Table of crystals that contain ruthenium with computed volume per atom, density and formation energy

The table below lists volume per atom, density and formation energy for 7 crystals that contain ruthenium, all calculated with PBEsol in VASP 6.6.1.

```
crystal,volume per atom (Å³),density (g/cm³),formation energy (eV/atom)
GdGa8Ru4 (I4/mmm),15.53,9.21,-0.37
IrRuSi2 (P2_1),13.01,11.15,-0.64
CoRu (Cm),11.75,11.31,0.16
CoRu7 (Amm2),12.95,12.29,0.04
Ta3NbRu4 (I4/mmm),15.54,13.89,-0.27
Ta5NbRu6 (C2/m),15.53,14.29,-0.28
Ni2Ir3Ru (P3m1),12.95,17.00,0.05
```

Looking at the volume per atom, Ta3NbRu4 sits at the top with 15.54 Å³, while CoRu is at the bottom with 11.75 Å³. If you compare crystals two at a time, the one with the larger volume per atom mostly has the lower formation energy. The tendency does not hold for Ta3NbRu4 and IrRuSi2. The volume per atom is 15.54 Å³ for Ta3NbRu4 and 13.01 Å³ for IrRuSi2, while the formation energy is -0.27 eV/atom and -0.64 eV/atom respectively, so the formation energy of Ta3NbRu4 is higher.